## Density and mean nearest-neighbour distance for a set of crystals of space group P-6m2 that contain nitrogen

Using PBE in Quantum ESPRESSO 7.5, we obtained the density and mean nearest-neighbour distance of 10 crystals of space group P-6m2 that contain nitrogen. The table shows them. The column for mean atomic mass is derived from the formula rather than calculated.

```
crystal   density (g/cm³)  mean atomic mass (u)  mean nearest-neighbour distance (Å)
ScAlN2              3.492                  25.0                               2.0447
ScGaN2              4.736                  35.7                               2.0604
ScInN2              5.441                  46.9                               2.1651
Nb3VC2N2            6.424                  47.7                               2.0863
TiNb2CN2            7.019                  45.6                               2.2064
TaNb2CN2           10.117                  67.8                               2.2286
TiWN2              10.759                  64.9                               2.1585
VWN2               11.442                  65.7                               2.1258
TaMoN2             12.089                  76.2                               2.1967
Ta2NbCN2           12.308                  82.5                               2.2353
```

For mean nearest-neighbour distance, Ta2NbCN2 stands at the top with 2.2353 Å. ScAlN2 stands at the bottom with 2.0447 Å. Crystals with a larger mean nearest-neighbour distance tend to have a higher mean atomic mass. TiNb2CN2 and VWN2 go against this trend. The mean nearest-neighbour distance of TiNb2CN2 is larger (2.2064 Å against 2.1258 Å). Yet its mean atomic mass is lower: 45.6 u against 65.7 u. Consider ScAlN2 2.0447 Å, ScGaN2 2.0604 Å, ScInN2 2.1651 Å. Here one element is replaced by the next one down its group. Each step raises the mean nearest-neighbour distance.